Minimum direct gaps of crystals of three elements

This entry covers 18 crystals of three elements. Their minimum direct gaps were calculated with PBEsol+D3(BJ), using GPAW 26.7.0. The crystal structures had been relaxed with PBE before these calculations. Unlike the other columns, the mean atomic mass follows directly from the formula.

```
crystal	structure	minimum direct gap (eV)	mean atomic mass (u)
Sr3CaF8	Pm-3m	6.55	37.91
Mg2B2O5	P-1	5.02	16.69
SiGeO4	C2	4.51	27.45
BSbO3	P2_1/m	3.92	36.11
SrMgH4	Cmc2_1	3.01	19.33
SrSb2O6	P-31m	2.95	47.46
SiGeO4	P-42_1m	2.59	27.45
Na2ZnS2	Ibam	2.25	35.10
Ca2NF	R-3m	1.85	28.29
AuSbS2	C2/c	1.45	95.71
Ga4N3F3	C2	1.12	37.79
LiCuCl2	P3m1	0.97	35.35
GaInP2	Pmn2_1	0.74	61.62
GaInP2	P-4m2	0.72	61.62
SiPbC2	R3m	0.71	64.83
GaInN2	Pna2_1	0.51	53.14
Ga2InN3	P6_3mc	0.44	49.38
GaIn2P3	P3m1	0.37	65.38
```

Where the mean atomic mass is higher, the minimum direct gap is mostly smaller. Sr3CaF8 has a higher mean atomic mass than SiGeO4 (P-42_1m), at 37.91 u against 27.45 u. Yet its minimum direct gap is larger, at 6.55 eV against 2.59 eV. Sr3CaF8 has the largest minimum direct gap in the table, at 6.55 eV. GaIn2P3 has the smallest, at 0.37 eV.